Crystals that contain germanium: density of states near the Fermi level and maximum atomic spin moment

Below are PBEsol values of density of states near the Fermi level and maximum atomic spin moment for 11 crystals that contain germanium, obtained with FLEUR.

| crystal | structure | DOS within 0.2 eV of the Fermi level (states/eV per atom) | max. spin moment of an atom (μB) |
|---|---|---|---|
| Mn3Ge | P6_3/mmc | 1.3 | 1.42 |
| Fe3Ge | Cu3Au type | 0.7 | 2.14 |
| Mn3Ge | Pm-3n | 1.4 | 0.72 |
| Co3Ge | Cu3Au type | 1.7 | 0.89 |
| LaCoCuGe2 | I-4m2 | 0.7 | 0.81 |
| TaCo6SiGe | P-6 | 1.1 | 0.58 |
| VGeSn | Fdd2 | 0.8 | 0.48 |
| AlCo4Ge3 | R3 | 0.7 | 0.29 |
| VPd4Ge | P-6m2 | 1.0 | 1.36 |
| MnZnGe | P4/nmm | 0.6 | 1.95 |
| Hf3Co3Si2Ge | P-6 | 0.7 | 0.00 |

The maximum atomic spin moment ranges from 0.00 μB for Hf3Co3Si2Ge to 2.14 μB for Fe3Ge. Here the density of states near the Fermi level does not follow the maximum atomic spin moment in any evident way.